This table covers 12 crystals that contain vanadium. Its columns give the mean nearest-neighbour distance, density and net spin moment per atom. The numbers come from PBEsol calculations run in GPAW 26.7.0. The average atomic mass is given for reference. It follows from the formula of each crystal.

```
crystal            mean nearest-neighbour distance (Å)  density (g/cm³)  mean atomic mass (u)  net moment per atom (μB)
HfTi2VO8 (Pmmm)                                   1.96              5.8                  37.8                      0.08
Ti2NbVO8 (Pmmm)                                   1.97              4.8                  30.6                      0.14
TiVO4 (I-4m2)                                     1.91              4.1                  27.1                      0.16
HfVO4 (Cmmm)                                      1.96              7.3                  48.9                      0.17
VSnSe4 (Pc)                                       2.56              6.1                  80.9                      0.17
V2Cu3Ir3 (P-4m2)                                  2.59             14.1                 108.6                      0.18
V3Se4 (C2/m)                                      2.46              6.5                  67.0                      0.28
NbVO4 (Cm)                                        1.88              4.6                  34.6                      0.29
LiLaVAs2 (Pmmm)                                   2.67              6.0                  69.3                      0.42
RbVO2 (P4/mmm)                                    2.41              4.9                  42.1                      0.50
VCr2O6 (P4_2/mnm)                                 1.88              4.9                  27.9                      0.56
VMnAs2Br2 (Pm)                                    2.44              5.7                  69.3                      0.65
```

Which crystal has the largest net spin moment per atom? The answer is VMnAs2Br2, with 0.65 μB. The smallest net spin moment per atom is found for HfTi2VO8, with 0.08 μB. We looked for a connection between the net spin moment per atom and the mean atomic mass. In this table, none is clearly visible.